Overview of density and volume per atom in crystals of space group P-42m

This table lists the density and volume per atom of 7 crystals of space group P-42m, as calculated with PBEsol in VASP 6.6.1. Mean atomic masses in the table follow from the formulas and are not results of the calculations.

\begin{tabular}{lrrr}
\hline
crystal & density (g/cm³) & volume per atom (Å³) & mean atomic mass (u) \\
\hline
GeBi2O4 & 6.990 & 18.8 & 79.23 \\
Si7Ge & 2.748 & 20.3 & 33.65 \\
La4AgAu3Sb8 & 9.126 & 25.3 & 139.28 \\
La4Ag3AuSb8 & 8.358 & 25.5 & 128.14 \\
Ba2V3Tl5O12 & 4.526 & 27.4 & 74.61 \\
In5AgSe8 & 5.595 & 27.9 & 93.84 \\
ZrSi2Sb4 & 5.049 & 29.8 & 90.63 \\
\hline
\end{tabular}

There is no clear link between volume per atom and mean atomic mass among these crystals.